### Results for films with (100) faces: mean nearest-neighbour distance, work function and density of states near the Fermi level

This table holds the mean nearest-neighbour distance, work function and density of states near the Fermi level of 10 films with (100) faces. All values were computed in the unnamed code at the r2SCAN+rVV10 level.

| crystal | crystal structure | film | mean nearest-neighbour distance (Å) | work function (eV) | DOS within 0.2 eV of the Fermi level (states/eV per atom) |
|---|---|---|---|---|---|
| Ti2In5(100) | P4/mbm | 9.9 Å | 2.89 | 3.94 | 0.84 |
| Ru3W3Se2O10(100) | – | 10 Å, Se at the surface | 1.99 | 4.68 | 0.27 |
| GaNi7P2(100) | I4/mmm | 3.6 Å | 2.22 | 4.81 | 0.85 |
| Hf2TaSi2(100) | P4/mbm | 13.6 Å | 2.57 | 4.06 | 0.63 |
| ThCoSi3(100) | I4mm | 6.2 Å | 2.39 | 3.99 | 0.54 |
| TiSi(100) | Pnma | 16.3 Å | 2.46 | 2.95 | 0.45 |
| NiGe(100) | Pnma | 8.0 Å | 2.34 | 4.83 | 0.55 |
| NiSi(100) | Pnma | 10.2 Å | 2.26 | 4.99 | 0.37 |
| ThRu2Ge2(100) | I4/mmm | 8.5 Å | 2.55 | 4.31 | 0.65 |
| Al5CoCu(100) | – | 9 Å, Cu at the surface | 2.48 | 4.57 | 0.33 |

No crystal here has a mean nearest-neighbour distance above that of Ti2In5(100), which is 2.89 Å, and none has one below that of Ru3W3Se2O10(100), which is 1.99 Å. Sorting by work function roughly sorts by mean nearest-neighbour distance as well, but in the opposite direction. This does not hold for Hf2TaSi2(100) against TiSi(100). With 4.06 eV its work function is larger than the 2.95 eV of TiSi(100), but its mean nearest-neighbour distance is larger: 2.57 Å compared with 2.46 Å.